Data for crystals of the WC type that contain nitrogen: density and volume per atom

Below are 6 crystals of the WC type that contain nitrogen with their density and volume per atom. All values are calculated, with PBE in VASP.

```
crystal,density (g/cm³),volume per atom (Å³)
BiN,10.8,17.20
GdN,9.2,15.46
GaN,6.7,10.35
GeN,6.4,11.27
YN,5.7,14.88
SiN,4.0,8.74
```

Crystals with a higher density mostly have a larger volume per atom as well. The tendency does not hold for GaN and YN. The density of GaN is higher (6.7 g/cm³ against 5.7 g/cm³), but its volume per atom (10.35 Å³) is smaller than that of YN (14.88 Å³). Mean atomic mass divided by volume per atom gives the density. In the units used here, u and Å³, the quotient times 1.6605 is the density in g/cm³.